## Results for crystals that contain manganese: formation energy and net spin moment per atom outside the frozen 4f shells

Listed in the table are the formation energy and net spin moment per atom outside the frozen 4f shells of 12 crystals that contain manganese, computed with PBE using the VASP code.

```
crystal        structure  formation energy (eV/atom)  net moment per atom, without frozen 4f (μB)
Ho2Mn4Tl5         P2_1/m                       0.220                                        1.301
TmMg2Mn9        P6_3/mmc                       0.132                                        0.462
Sm12Mn6Hg           Im-3                       0.105                                        0.404
TmMn6Ge2Sn4       P6/mmm                      -0.207                                        0.974
ErMn6Al6            Immm                      -0.252                                        0.000
Dy2Mn9Cr3Ge12         P2                      -0.268                                        0.749
DyMn6GaGe5         P-6m2                      -0.293                                        0.870
TbMn6Ge6          P6/mmm                      -0.306                                        0.000
TbMn2Al8Cu2         C2/m                      -0.317                                        0.000
SmErMn12As7          P-6                      -0.369                                        1.327
PrMn2ZnP3           Cmcm                      -0.559                                        0.000
Nd2Mn12P7            P-3                      -0.613                                        0.913
```

If you compare the net spin moment per atom outside the frozen 4f shells with the formation energy crystal by crystal, no clear trend appears.